Crystals that contain magnesium: band gap and formation energy

The table lists the band gap and formation energy of 8 crystals that contain magnesium. All values were calculated with LDA in SIESTA.

```
crystal                    band gap (eV)  formation energy (eV/atom)
Mg2PBr (R3m)                        0.33                      -0.845
MgGe2SnN4 (Cm)                      0.76                      -0.439
RbMgF3 (cubic perovskite)           7.44                      -3.768
MgHg2PbTe4 (R3m)                    0.53                      -0.268
MgSnTeS (Pmn2_1)                    0.50                      -0.818
Mg6Te3SeS2 (P-62m)                  0.97                      -1.123
CaMgAsI (Pmm2)                      1.07                      -1.032
MgZnGeSb2 (P-6m2)                   0.00                       0.100
```

A higher formation energy usually means a smaller band gap in this table. The link is a tendency, not an exact one. An exception appears with MgGe2SnN4 and Mg2PBr. Of the two, MgGe2SnN4 has the higher formation energy: -0.439 eV/atom versus -0.845 eV/atom. Its band gap, however, is larger: 0.76 eV versus 0.33 eV. MgZnGeSb2 has the highest formation energy here, 0.100 eV/atom. RbMgF3 has the lowest, -3.768 eV/atom.